**Table of mean nearest-neighbour distance, density of states near the Fermi level and band gap for crystals of space group I4/mmm that contain oxygen**

Calculations with PBEsol, run in the unnamed code, provide the mean nearest-neighbour distance, density of states near the Fermi level and band gap of the 9 crystals of space group I4/mmm that contain oxygen below. The mean atomic mass does not come from the calculations. It follows from the formula.

```
crystal        mean nearest-neighbour distance (Å)  DOS within 0.2 eV of the Fermi level (states/eV per atom)  band gap (eV)  mean atomic mass (u)
Ba2Fe2H2Se2O                                2.4266                                                      0.407            0.0                  62.5
Ba2MnCu2Se2O2                               2.3876                                                      0.309            0.0                  71.8
Ba2NiCu2Se2O2                               2.3413                                                      0.533            0.0                  72.3
Sr2Ti2P2OF2                                 2.3262                                                      0.420            0.0                  43.0
Sr2CoCu2S2O2                                2.2580                                                      0.370            0.0                  50.8
Sr2MoO4                                     2.1152                                                      0.356            0.0                  47.9
Sr2IrO4                                     2.1021                                                      0.510            0.0                  61.6
Sr2CrO4                                     2.0718                                                      0.371            0.0                  41.6
Ca2VO4                                      1.9926                                                      0.317            0.0                  27.9
```

Ba2Fe2H2Se2O shows the largest mean nearest-neighbour distance in the table, at 2.4266 Å, while Ca2VO4 shows the smallest mean nearest-neighbour distance, at 1.9926 Å. Crystals with a higher mean atomic mass tend to have a larger mean nearest-neighbour distance as well, though not in every case. Compared with Sr2Ti2P2OF2, Sr2IrO4 has a higher mean atomic mass (61.6 u against 43.0 u) and still a mean nearest-neighbour distance that is smaller (2.1021 Å against 2.3262 Å). As a rule, PBEsol yields band gaps that are smaller than measured.